## A survey of band gaps in crystals of space group P4/nmm that contain lead

Using CP2K with PBE, the band gaps were calculated for 8 crystals of space group P4/nmm that contain lead, and the results are gathered in the table. Only the mean atomic mass is not computed here. It is fixed by the formula of each crystal. The band gaps here come from PBE, which usually gives smaller values than are measured.

| crystal | band gap (eV) | mean atomic mass (u) |
|---|---|---|
| AgPbOF | 0.965 | 87.52 |
| PbIBr | 1.556 | 138.00 |
| MgPbO2 | 1.686 | 65.88 |
| ZrPbS | 0.000 | 110.16 |
| AuPbOF | 0.000 | 109.79 |
| LiPbOF | 2.302 | 62.28 |
| CuPbOF | 0.228 | 76.44 |
| CdPtPb | 0.000 | 171.56 |

The mean atomic mass and the band gap tend to run counter to each other, with a higher mean atomic mass generally accompanied by a smaller band gap. Not every crystal follows this pattern. Compare PbIBr and AuPbOF, whose mean atomic mass values are 138.00 u and 109.79 u, respectively. Although the mean atomic mass of PbIBr is higher, its band gap (1.556 eV) is larger than that of AuPbOF (0.000 eV). When a single element is replaced by the next heavier member of its group, the band gap does not change in one direction (CuPbOF 0.228 eV, AgPbOF 0.965 eV, AuPbOF 0.000 eV).